# The density of states near the Fermi level and formation energy of crystals that contain molybdenum

For 8 crystals that contain molybdenum we tabulate the density of states near the Fermi level and formation energy. These are computed results, obtained with LAK using VASP 6.6.1.

```
crystal    structure  DOS within 0.2 eV of the Fermi level (states/eV per atom)  formation energy (eV/atom)
ZrMoN2         P-6m2                                                        0.3                     -0.9155
MoP          WC type                                                        0.4                     -0.6355
NbMo2N3          P-6                                                        0.8                     -0.6268
ZrMo2    cubic Laves                                                        0.5                     -0.1283
VMo        CsCl type                                                        0.8                     -0.1103
NbMo3           Immm                                                        0.5                     -0.0878
TiMo       CsCl type                                                        1.9                      0.0445
NbMo            R-3m                                                        0.9                      0.2628
```

As a general trend, a crystal with a higher formation energy tends to have a higher density of states near the Fermi level too. One case running against this is NbMo3, whose formation energy (-0.0878 eV/atom) exceeds that of NbMo2N3 (-0.6268 eV/atom) while its density of states near the Fermi level (0.5 states/eV per atom) is lower than that of NbMo2N3 (0.8 states/eV per atom). For the formation energy, the extremes are NbMo (0.2628 eV/atom) and ZrMoN2 (-0.9155 eV/atom), the former being the highest and the latter the lowest.